This table gives computed minimum optical phonon frequency, density and Poisson's ratio for 9 crystals that contain manganese. The calculations used MACE-MPA-0 as implemented in MACE 0.3.16.

| crystal | structure | min. optical phonon at Γ (cm⁻¹) | density (g/cm³) | Poisson's ratio |
|---|---|---|---|---|
| MnFeCo | I4mm | 129.51 | 8.395 | 0.214 |
| Mn2TeS | P-6m2 | 101.14 | 5.564 | 0.232 |
| MnCo4W3P4 | Pm | 93.10 | 11.371 | 0.284 |
| MnCrTe2 | Imm2 | 57.90 | 6.429 | 0.298 |
| CaMn2Ga2 | I4/mmm | 111.56 | 5.170 | 0.306 |
| MnFeBi2O6 | R-3 | 100.85 | 8.248 | 0.310 |
| MnCoPd2 | Cm | 90.31 | 9.508 | 0.327 |
| Mn3Al5Ag2 | P4/mmm | 41.66 | 5.872 | 0.332 |
| CaMn2Se4 | spinel | 52.27 | 4.391 | 0.450 |

- At 129.51 cm⁻¹, MnFeCo shows the highest minimum optical phonon frequency of the set. Mn3Al5Ag2 shows the lowest, with 41.66 cm⁻¹.
- Crystals with a higher minimum optical phonon frequency tend to have a lower Poisson's ratio. The trend is not strict.
- CaMn2Ga2 and MnCo4W3P4 form an exception. CaMn2Ga2 leads in minimum optical phonon frequency, with 111.56 cm⁻¹ against 93.10 cm⁻¹. Its Poisson's ratio is higher nonetheless, with 0.306 against 0.284.
- The 3 crystals that contain cobalt have a mean minimum optical phonon frequency of 104.31 cm⁻¹. The remaining crystals average 77.56 cm⁻¹.